The table below gives the mean nearest-neighbour distance, minimum direct gap and formation energy of 8 crystals that contain chlorine, calculated with BLYP+D3 in SIESTA 5.4.2. The mean atomic mass follows from the formula alone and was not calculated.

```
crystal             mean nearest-neighbour distance (Å)  minimum direct gap (eV)  mean atomic mass (u)  formation energy (eV/atom)
Cs2Au2I3Cl3 (Fmm2)                                2.858                    0.404                114.68                     -1.2465
Rb2Au2I3Cl3 (Fmm2)                                2.834                    0.343                105.19                     -1.1530
K2Au2I3Cl3 (Fmm2)                                 2.803                    0.317                 95.92                     -1.0599
CdHgCl4 (C2/m)                                    2.681                    2.789                 75.80                     -1.2662
Ba4ClF7 (Pm)                                      2.656                    5.899                 59.81                     -4.0524
MgCdCl4 (C2/m)                                    2.576                    3.887                 46.42                     -1.9281
ZnCdCl4 (C2/m)                                    2.541                    3.761                 53.27                     -1.4713
Ca4ClF7 (Pm)                                      2.315                    5.997                 27.40                     -4.0514
```

There is a general tendency for the formation energy to be lower where the minimum direct gap is larger. An exception can be seen in Ca4ClF7, whose minimum direct gap (5.997 eV) is larger than that of Ba4ClF7 (5.899 eV), while its formation energy (-4.0514 eV/atom) is higher than that of Ba4ClF7 (-4.0524 eV/atom). The minimum direct gap increases steadily down the group in the series K2Au2I3Cl3 0.317 eV, Rb2Au2I3Cl3 0.343 eV, Cs2Au2I3Cl3 0.404 eV. Of the crystals in the table, Ca4ClF7 has the largest minimum direct gap, at 5.997 eV, and K2Au2I3Cl3 has the smallest minimum direct gap, at 0.317 eV. The mean minimum direct gap is 0.355 eV for the 3 crystals that contain iodine, against 4.467 eV for the rest.